# Crystals with the fluorite structure: calculated lattice parameter a, minimum optical phonon frequency and elastic constant C12

The lattice parameter a, minimum optical phonon frequency and elastic constant C12 of 8 crystals with the fluorite structure were calculated with PBEsol in the unnamed code, and the results are collected in the following table. The mean atomic mass is fixed by the formula, so it is not among the calculated results.

```
crystal	mean atomic mass (u)	a (Å)	min. optical phonon at Γ (cm⁻¹)	C12 (GPa)
HgSn2	146.00	6.958	72.54	49
ZnIn2	98.34	6.504	102.78	39
HfO2	70.16	5.044	236.38	109
PdSi2	54.20	5.752	249.18	141
ZrS2	51.78	6.188	154.74	63
LiGa2	48.80	5.863	112.08	37
ZrO2	41.07	5.064	246.55	107
NiSi2	38.29	5.389	310.30	139
```

The elastic constant C12 ranges from 37 GPa for LiGa2 up to 141 GPa for PdSi2. If we order the crystals by minimum optical phonon frequency, the elastic constant C12 mostly increases along the list, so a higher minimum optical phonon frequency tends to come with a higher elastic constant C12. One exception is LiGa2 compared with HgSn2. Its minimum optical phonon frequency of 112.08 cm⁻¹ exceeds the 72.54 cm⁻¹ of HgSn2, while its elastic constant C12 of 37 GPa is lower than the 49 GPa of HgSn2.